For 17 crystals that contain hafnium, the formation energy and density of states near the Fermi level given below were obtained from r2SCAN calculations carried out in GPAW. No calculation is needed for the mean atomic mass, which follows from the composition given by the formula.

| crystal | formation energy (eV/atom) | DOS within 0.2 eV of the Fermi level (states/eV per atom) | mean atomic mass (u) |
|---|---|---|---|
| HfTiNb2C2N2 (P3m1) | -1.1732 | 0.20 | 58.03 |
| CaHfPd4P4 (C2/m) | -0.7770 | 0.26 | 76.81 |
| ZrHf2CN2 (P-3m1) | -1.7024 | 0.26 | 81.37 |
| Hf2NbCN2 (Imm2) | -1.4801 | 0.28 | 81.65 |
| HfSiGe (Fdd2) | -0.4442 | 0.29 | 93.07 |
| Zr2HfN3 (P-3m1) | -1.9372 | 0.30 | 67.16 |
| HfTiNbN3 (P3m1) | -1.6418 | 0.37 | 60.21 |
| HfWSi4 (Amm2) | -0.1588 | 0.42 | 79.11 |
| HfVCN (R3m) | -1.1414 | 0.45 | 63.86 |
| HfMoN (I-4m2) | -0.8356 | 0.47 | 96.15 |
| Ca3Hf3Sn2C2 (P-4m2) | -0.4217 | 0.51 | 91.71 |
| Hf4TiB5 (Immm) | -0.4210 | 0.54 | 81.59 |
| Hf3Co3Si2Ge (P-6) | -0.6946 | 0.61 | 93.45 |
| ZrHfTiRuN4 (P2/m) | -1.2896 | 0.65 | 59.33 |
| ScHfW2Mo2 (Imm2) | -0.0638 | 0.69 | 130.50 |
| HfW (P4/mmm) | 0.3758 | 0.91 | 181.17 |
| Hf3Mo3Sn2 (R32) | -0.1487 | 0.92 | 132.59 |

- No crystal in the table exceeds the formation energy of HfW (0.3758 eV/atom), and none falls below that of Zr2HfN3 (-1.9372 eV/atom).
- A higher formation energy is, for most entries, accompanied by a higher mean atomic mass.
- HfWSi4 and HfMoN run counter to this tendency. With -0.1588 eV/atom, HfWSi4 has a higher formation energy than HfMoN with -0.8356 eV/atom, but a lower mean atomic mass: 79.11 u compared with 96.15 u.

Calculations such as these cannot establish that every crystal listed can be made. Some of them exist only on paper.